Listed below are 19 crystals that contain carbon with their densities of states near the Fermi level, as obtained from optB88-vdW calculations in CP2K. Structures: relaxed with PBEsol prior to the calculations reported here. The mean atomic mass derives from the composition alone and was not part of the calculations.

| crystal | structure | mean atomic mass (u) | DOS within 0.2 eV of the Fermi level (states/eV per atom) |
|---|---|---|---|
| Sc3CoC4 | Immm | 30.23 | 0.374 |
| Ti3CN2 | Immm | 30.60 | 0.363 |
| Ti5Al2C3 | R-3m | 32.93 | 0.336 |
| Si2GeC | Cm | 35.20 | 0.122 |
| BaNa4CS | P-6m2 | 39.05 | 0.316 |
| Zr3CN2 | I4/mmm | 52.28 | 0.271 |
| Zr5Al2C3 | R-3m | 54.61 | 0.309 |
| HfMo4CN4 | Imm2 | 63.03 | 0.504 |
| ZrHfC2 | P4/mmm | 73.43 | 0.134 |
| Ta3Nb2C5 | Cm | 78.87 | 0.794 |
| TiTaC | P3m1 | 80.28 | 0.958 |
| TiTa2VC2 | P3m1 | 80.79 | 0.628 |
| ZrTa2C3 | P-3m1 | 81.53 | 0.292 |
| Ta2NbC3 | P-62m | 81.81 | 0.593 |
| Ta2VMoC2 | P3m1 | 88.80 | 0.420 |
| HfTa2C3 | Immm | 96.07 | 0.275 |
| TaWCN | Pmm2 | 97.70 | 0.079 |
| Hf5Al2C3 | R-3m | 98.24 | 0.256 |
| Ta5Al2C3 | R-3m | 99.47 | 0.196 |

Between density of states near the Fermi level and mean atomic mass there is no evident correlation here. The 4 crystals that contain titanium have a mean density of states near the Fermi level of 0.571 states/eV per atom, the remaining ones a mean of 0.329 states/eV per atom.